## Films with (010) faces: calculated electron affinity and band gap

The table below lists the electron affinity and band gap of 11 films with (010) faces, all calculated with HSE06@PBE in GPAW. The geometries used here come from an earlier relaxation with PBEsol.

| crystal | crystal structure | film | electron affinity (eV) | band gap (eV) |
|---|---|---|---|---|
| PbF2(010) | Pnma | 5.8 Å | 1.47 | 5.7 |
| AlGa4InAs6(010) | Cm | 18.2 Å | 3.92 | 1.4 |
| Ge4Te2SeS(010) | Cm | 6.0 Å | 3.98 | 1.0 |
| NbNO(010) | P2_1/c | 7.5 Å | 1.91 | 1.9 |
| GeTe2O6(010) | P2_1/c | 10.3 Å | 3.91 | 4.0 |
| SnS(010) | Pnma | 6.0 Å | 4.08 | 1.1 |
| Cd2SnO4(010) | Pbam | 10.0 Å | 5.15 | 2.0 |
| CsPbBr3(010) | Pnma | 4.5 Å | 2.26 | 4.7 |
| YNbO4(010) | C2/c | 10.9 Å | 2.87 | 5.4 |
| AlGaAsP(010) | Pmc2_1 | 13.6 Å | 3.85 | 1.7 |
| TaNbO5(010) | P2_1/m | 9.6 Å | 3.29 | 4.1 |

The band gap is largest for PbF2(010) (5.7 eV) and smallest for Ge4Te2SeS(010) (1.0 eV). There is a general tendency for the electron affinity to be smaller where the band gap is larger. A counterexample is provided by Cd2SnO4(010) and AlGa4InAs6(010). With a band gap of 2.0 eV, Cd2SnO4(010) lies above AlGa4InAs6(010) at 1.4 eV, but its electron affinity, at 5.15 eV, is larger than the 3.92 eV found for AlGa4InAs6(010).